### Calculated formation energies of crystals of space group P-6m2

Consider the following 7 crystals of space group P-6m2. Their formation energies were calculated using VASP 6.6.1 at the PBEsol level, and the results are given in the table. The mean atomic mass listed here is fixed by the formula and is not part of the computed data.

```
crystal      formation energy (eV/atom)  mean atomic mass (u)
TaWMoAs3                         -0.257                114.25
Sc4HgPb                          -0.416                 97.94
HfPd6Si3Ge3                      -0.411                 86.09
AlInSn4O2                        -0.426                 81.08
Ti6GaAs                          -0.448                 53.98
In2CdSiO6                        -1.592                 46.61
Y2MnFeO6                         -2.585                 38.46
```

- The formation energy and the mean atomic mass broadly rise together: the crystals with a higher formation energy are, for the most part, those with a higher mean atomic mass.
- Compare HfPd6Si3Ge3 with Sc4HgPb. The formation energy of HfPd6Si3Ge3 is higher (-0.411 eV/atom against -0.416 eV/atom), while its mean atomic mass is lower (86.09 u against 97.94 u).
- The formation energy is highest for TaWMoAs3 (-0.257 eV/atom) and lowest for Y2MnFeO6 (-2.585 eV/atom).
- Splitting the table, the mean formation energy is -1.534 eV/atom for the 3 crystals that contain oxygen and -0.383 eV/atom for the remaining ones.

It should be borne in mind that such calculations cannot tell us whether every one of these crystals can be made. Some exist only on paper.